# Calculated band gap and electron affinity for films that contain oxygen

Below are calculated values of the band gap and electron affinity for 12 films that contain oxygen, obtained with PBEsol in the unnamed plane-wave code.

```
crystal         crystal structure                    film  band gap (eV)  electron affinity (eV)
PbO2(010)                       –  15 Å, O at the surface          0.165                     7.2
Mg4ZnO5(100)                 C2/m                  17.2 Å          0.282                     4.0
Ag2O(111)                   Pn-3m                  13.6 Å          0.285                     4.7
Ba2CuP2O8(001)               C2/m                  13.2 Å          0.472                     4.5
In2O3(11-20)                 R-3c                   5.5 Å          0.905                     5.6
NaBiO3(11-20)                 R-3                  11.2 Å          0.924                     6.0
SrCaO4(100)                  I422                   9.7 Å          2.439                     1.3
TaGaO4(001)                  P2/c                  12.4 Å          2.956                     4.0
MgO(11-20)               P6_3/mmc                   7.0 Å          3.045                     2.3
ZrHfO4(010)                  Pmmn                   3.6 Å          3.655                     2.5
ZrSiO4(001)                I4_1/a                  13.1 Å          4.130                     3.3
SrTa2O6(11-20)              P-31m                   5.3 Å          4.396                     2.3
```

The largest electron affinity in the table belongs to PbO2(010), at 7.2 eV, while SrCaO4(100) has the smallest, at 1.3 eV. The electron affinity tends to run against the band gap, being smaller for most crystals whose band gap is larger. NaBiO3(11-20) and Mg4ZnO5(100) run against this tendency. Although the band gap of NaBiO3(11-20) is larger, 0.924 eV as against 0.282 eV, its electron affinity (6.0 eV) is larger than that of Mg4ZnO5(100) (4.0 eV).